For 8 crystals that contain gallium, the band gaps were calculated with PBEsol using GPAW 26.7.0, and the results are collected below. Lattice parameters and atomic positions were fixed at the values from a PBE relaxation. The mean atomic mass is taken from the formulas. It is not an output of the calculations.

| crystal | mean atomic mass (u) | band gap (eV) |
|---|---|---|
| GaBSb2 (R3m) | 81.01 | 0.00 |
| AlGaIn4AsP5 (Cm) | 65.48 | 0.55 |
| Al2GaAsP2 (Imm2) | 43.43 | 1.37 |
| AlGa3SbP3 (Amm2) | 56.35 | 0.00 |
| Ga4SbAs4P (Cm) | 73.13 | 0.22 |
| Ga3Pd4Si (R3) | 82.87 | 0.00 |
| Ga3InN4 (C2/m) | 47.50 | 0.74 |
| AlGaIn8As8P2 (Pm) | 83.83 | 0.00 |

In most cases, the larger the band gap, the lower the mean atomic mass. Ga4SbAs4P runs against this trend: its band gap is larger than that of AlGa3SbP3 (0.22 eV against 0.00 eV), yet its mean atomic mass is higher (73.13 u against 56.35 u). Grouping the crystals by whether they contain antimony gives a mean band gap of 0.07 eV for the 3 that do and 0.53 eV for the others.

PBEsol tends to give band gaps below the measured values.